**Calculated volume per atom, elastic constant C13 and elastic constant C44 of crystals of space group R3m**

This table gives 13 crystals of space group R3m and their volume per atom, elastic constant C13 and elastic constant C44. All values come from PET-OMat-S calculations run in UPET.

```
crystal     volume per atom (Å³)  C13 (GPa)  C44 (GPa)
MnCrCd2Pt2                 21.26        103      19.21
ZrTi4V2N7                   9.72        196     174.43
Mn2NiAuAs2                 17.41         83      20.11
Cu5SeS4                    18.20         69      13.46
GaB3SbN3                   15.45         47      12.11
W3Mo4                      16.42        197      15.67
Cs2Ba3Sr3                  67.19          3       2.59
GaInBiSb                   35.16         20      15.00
AlGa4P5                    20.87         35      44.06
MgGeSeS                    20.78         30      28.17
Y2Sc2InN5                  13.08         81      93.74
Zn3Cd5Se7S                 27.03         32      16.40
ScAuTe2                    34.10          4       1.57
```

Among these crystals, the elastic constant C13 is highest for W3Mo4 and lowest for Cs2Ba3Sr3. The values are 197 GPa and 3 GPa. Crystals with a higher elastic constant C13 mostly have a smaller volume per atom. MnCrCd2Pt2 and GaB3SbN3 are an exception. MnCrCd2Pt2 has the higher elastic constant C13 (103 GPa against 47 GPa). Yet its volume per atom is larger, at 21.26 Å³ against 15.45 Å³.